### The volume per atom and maximum zone-centre phonon frequency without LO shift of crystals of three elements

The table below lists the calculated volume per atom and maximum zone-centre phonon frequency without LO shift of 9 crystals of three elements, obtained with PET-MAD-S 1.6+D3(BJ) in UPET. The mean atomic mass in the table requires no calculation, since it follows from the formula.

| crystal | mean atomic mass (u) | volume per atom (Å³) | max. phonon at Γ, no LO shift (cm⁻¹) |
|---|---|---|---|
| Si3SnC4 (P3m1) | 31.4 | 11.641 | 925.57 |
| Al4GaN5 (R3m) | 24.8 | 10.525 | 856.98 |
| K5LiS3 (P-62m) | 33.2 | 30.350 | 428.38 |
| MoTeS (R3m) | 85.2 | 20.721 | 389.75 |
| Li2CuSb (F-43m) | 49.8 | 14.960 | 368.20 |
| MgZn6Se7 (R3m) | 69.2 | 22.805 | 341.97 |
| Hf3Se2S4 (P3m1) | 91.3 | 23.207 | 321.42 |
| ZrPtSe4 (P2/c) | 100.4 | 23.524 | 244.73 |
| Ga2In3Sb5 (Cm) | 109.3 | 31.919 | 210.33 |

In this set the maximum zone-centre phonon frequency without LO shift and the mean atomic mass pull in opposite directions: where the maximum zone-centre phonon frequency without LO shift is higher, the mean atomic mass is mostly lower. Still, there are departures from the trend, such as Si3SnC4 and Al4GaN5. Here Si3SnC4 has the higher maximum zone-centre phonon frequency without LO shift, at 925.57 cm⁻¹ against 856.98 cm⁻¹, while its mean atomic mass is higher, at 31.4 u against 24.8 u. Splitting the table helps here: the 3 crystals that contain selenium average 302.71 cm⁻¹ in maximum zone-centre phonon frequency without LO shift, the remaining ones 529.87 cm⁻¹.